What follows is a table of 16 crystals that contain aluminium. The maximum zone-centre phonon frequency without LO shift, formation energy and bulk modulus given for each were calculated in MACE with MACE-MPA-0.

| crystal | max. phonon at Γ, no LO shift (cm⁻¹) | formation energy (eV/atom) | bulk modulus (GPa) |
|---|---|---|---|
| Ta3AlRu2 (P4/mmm) | 225 | -0.276 | 188 |
| Mg10AlAs (Amm2) | 232 | -0.016 | 44 |
| Al3Ag (Cu3Au type) | 265 | 0.038 | 78 |
| GaAlSb2 (Pmc2_1) | 286 | -0.172 | 51 |
| La3Al2Ga2Cl (Cm) | 288 | -0.907 | 56 |
| Al4CuAu (Cccm) | 294 | -0.189 | 110 |
| Al2FeCo4W (R-3m) | 326 | -0.264 | 238 |
| Al3CoRhRu (Amm2) | 348 | -0.799 | 194 |
| Ti3Al2Ni2Cu3 (Amm2) | 348 | -0.220 | 130 |
| Nb2Al3Co3 (P-4m2) | 371 | -0.234 | 150 |
| AlIn4N5 (R-3m) | 584 | 0.029 | 187 |
| ZrTa8AlC6 (P-6m2) | 628 | -0.581 | 255 |
| YSc2Al2N5 (R-3m) | 668 | -1.507 | 203 |
| La2YAlO6 (Amm2) | 698 | -3.474 | 130 |
| ScAl2BiO6 (P-3m1) | 766 | -2.730 | 165 |
| NbAl2SbO8 (Cm) | 910 | -2.536 | 165 |

On the whole, the maximum zone-centre phonon frequency without LO shift is lower where the formation energy is higher. This is a tendency, not a strict law. The tendency does not hold for AlIn4N5 and Ta3AlRu2. Here the crystal with the higher formation energy, AlIn4N5 (0.029 eV/atom against -0.276 eV/atom), has the higher maximum zone-centre phonon frequency without LO shift: 584 cm⁻¹ against 225 cm⁻¹. The same kind of exception appears when Nb2Al3Co3 is set beside La3Al2Ga2Cl. Here Nb2Al3Co3 has the higher formation energy (-0.234 eV/atom, compared with -0.907 eV/atom), and yet its maximum zone-centre phonon frequency without LO shift is higher (371 cm⁻¹, compared with 288 cm⁻¹). The highest formation energy in the table belongs to Al3Ag (0.038 eV/atom), the lowest to La2YAlO6 (-3.474 eV/atom).

It should be kept in mind that such calculations say nothing about whether each of these crystals can actually be made. Some of them exist only on paper.